## Calculated change in volume per atom and distance to the site's neighbours for point defects in crystals that contain germanium

This page collects the calculated change in volume per atom and distance to the site's neighbours of 10 point defects in crystals that contain germanium, obtained with r2SCAN in VASP 6.6.1.

```
crystal,crystal structure,defect,change in volume (%),mean distance to neighbours (Å)
BaSrZrGeO6,F-43m,"K-doped, cell of 40 atoms",-0.5,2.8492
Si5GeSn2,P-42m,"Ga-doped, cell of 32 atoms",0.0,2.4332
Ge3Sn3N8,R-3m,"Cr-doped, cell of 28 atoms",0.1,1.9215
MgZnGeO4,C2/m,12.5% N,1.0,1.7700
Si3Ge,P3m1,11.1% Ga,1.2,2.4330
Si3Ge3Sn2,P3m1,"16.7% Al, −1.5% biaxial strain in the (0001) plane",1.3,2.5272
Si5GeN8,Cc,"C-doped, cell of 28 atoms",1.4,1.8154
Si9Ge,I-4,"Sb-doped, cell of 30 atoms",1.7,2.5745
Si2Ge2C,R3m,"Bi-doped, cell of 30 atoms",2.5,2.6319
GeO2,P4_2/mnm,"Bi-doped, cell of 24 atoms",7.8,2.1315
```

There is no clear link between change in volume per atom and distance to the site's neighbours here. The largest distance to the site's neighbours belongs to K-doped BaSrZrGeO6 at 2.8492 Å, the smallest distance to the site's neighbours to MgZnGeO4 with 12.5% N at 1.7700 Å.